**Crystals that contain phosphorus and their calculated mean nearest-neighbour distance, density of states near the Fermi level and formation energy**

For 11 crystals that contain phosphorus, the mean nearest-neighbour distance, density of states near the Fermi level and formation energy were computed at the PBE+D3(BJ) level with CP2K 2026.2. The results are collected in the table. Such calculations give no indication of whether every one of these crystals can be made, and some of them exist only on paper.

| crystal | mean nearest-neighbour distance (Å) | DOS within 0.2 eV of the Fermi level (states/eV per atom) | formation energy (eV/atom) |
|---|---|---|---|
| Al2PN (P-4m2) | 2.0566 | 0.08 | -0.782 |
| SnP (P-3m1) | 2.4294 | 0.17 | -0.018 |
| Ga3SbP4 (R3m) | 2.3973 | 0.33 | -0.151 |
| In4Sb3P (P3m1) | 2.7342 | 0.06 | -0.037 |
| GaSb2AsP2 (P3m1) | 2.5253 | 0.25 | 0.174 |
| P5Br2 (R-3m) | 2.4919 | 0.37 | 0.073 |
| Ga3Sb2As4P (R3m) | 2.5054 | 0.28 | 0.019 |
| Cu2PI (P3m1) | 2.3099 | 0.65 | 0.112 |
| GaSb2As2P (Imm2) | 2.5608 | 0.26 | 0.191 |
| Ga2PN (R3m) | 2.0785 | 0.08 | -0.237 |
| InB4P5 (Cm) | 2.0181 | 0.08 | -0.199 |

Among the crystals listed, GaSb2As2P has the highest formation energy, at 0.191 eV/atom, and Al2PN the lowest, at -0.782 eV/atom. Crystals with a higher formation energy tend to have a larger mean nearest-neighbour distance as well.

Against this trend, the mean nearest-neighbour distance of Cu2PI (2.3099 Å) is smaller than that of In4Sb3P (2.7342 Å), even though the formation energy of Cu2PI (0.112 eV/atom) is higher than that of In4Sb3P (-0.037 eV/atom). The 3 crystals that contain arsenic have a mean formation energy of 0.128 eV/atom, the others one of -0.155 eV/atom.